## Longitudinal speed of sound, shear modulus, Debye temperature and elastic constant C33 of crystals that contain zinc

For 11 crystals that contain zinc, we calculated the longitudinal speed of sound, shear modulus, Debye temperature and elastic constant C33. The calculations used PBEsol and were carried out in the unnamed code.

```
crystal     structure  longitudinal speed of sound (km/s)  shear modulus (GPa)  elastic Debye temperature (K)  C33 (GPa)
Zn4TeSe2S        P3m1                                4.34                 27.6                            269      122.1
ZnGeSb2         I-42d                                3.97                 27.6                            241       77.7
Zn3CdO4         P-4m2                                5.37                 30.8                            325      160.8
ZnCu2SiSe4        I-4                                4.63                 30.9                            291       99.0
MgZn2Cu        P4/mmm                                4.49                 33.8                            318       80.8
Zn2GeSnAs4        I-4                                4.52                 35.4                            294       96.5
ZnAlPSe           R3m                                5.64                 37.4                            369      143.1
ZrZnO3            R-3                                6.08                 38.8                            383      215.5
MgZn2O3          P3m1                                6.35                 42.1                            438      186.8
Zn2SiGeP4         I-4                                6.42                 53.1                            459      135.3
Mn3ZnGe2       P6/mmm                                5.15                 71.1                            424      280.1
```

The Debye temperature and the shear modulus mostly move together. A higher Debye temperature usually comes with a higher shear modulus. The tendency does not hold for Zn3CdO4 and Zn2GeSnAs4. Of the two, Zn3CdO4 has the higher Debye temperature, at 325 K compared with 294 K. But its shear modulus of 30.8 GPa is lower than the 35.4 GPa of Zn2GeSnAs4. Split the table in two. The 4 crystals that contain germanium average 46.8 GPa in shear modulus, and the remaining ones average 34.5 GPa. Not all of these crystals are known to be makeable. Calculations of this kind cannot settle that, and some exist only on paper.